Crystals that contain chromium compared by densities of states near the Fermi level

None of the values below were measured. The densities of states near the Fermi level of these 14 crystals that contain chromium were calculated with LDA in Elk. These values rest on structures that had already been relaxed with a different method, PBEsol. Unlike the other columns, the mean atomic mass needs no calculation, since the formula alone fixes it.

\begin{tabular}{lrr}
\hline
crystal & DOS within 0.2 eV of the Fermi level (states/eV per atom) & mean atomic mass (u) \\
\hline
VCrSi2 (P2\_1) & 0.76 & 40 \\
CrC (rock salt) & 1.09 & 32 \\
CrMoSi2 (P2\_1) & 0.89 & 51 \\
HfCrCN (P3m1) & 0.41 & 64 \\
NbCr2 (cubic Laves) & 1.12 & 66 \\
CrN (rock salt) & 0.96 & 33 \\
CrCS (Pmn2\_1) & 0.64 & 32 \\
CrMoN2 (P-3m1) & 0.65 & 44 \\
VCr (CsCl type) & 0.81 & 51 \\
NbCrSi (P-62m) & 0.51 & 58 \\
CrSb (NiAs type) & 0.64 & 87 \\
Cr3GaB4 (Pmmm) & 0.57 & 34 \\
Cr3Ge (Cu3Au type) & 1.45 & 57 \\
Cr3Ge (Cmmm) & 0.89 & 57 \\
\hline
\end{tabular}

Cr3Ge (Cu3Au type) tops the list for density of states near the Fermi level with 1.45 states/eV per atom, while HfCrCN comes last with 0.41 states/eV per atom. No clear pattern links mean atomic mass and density of states near the Fermi level among these crystals.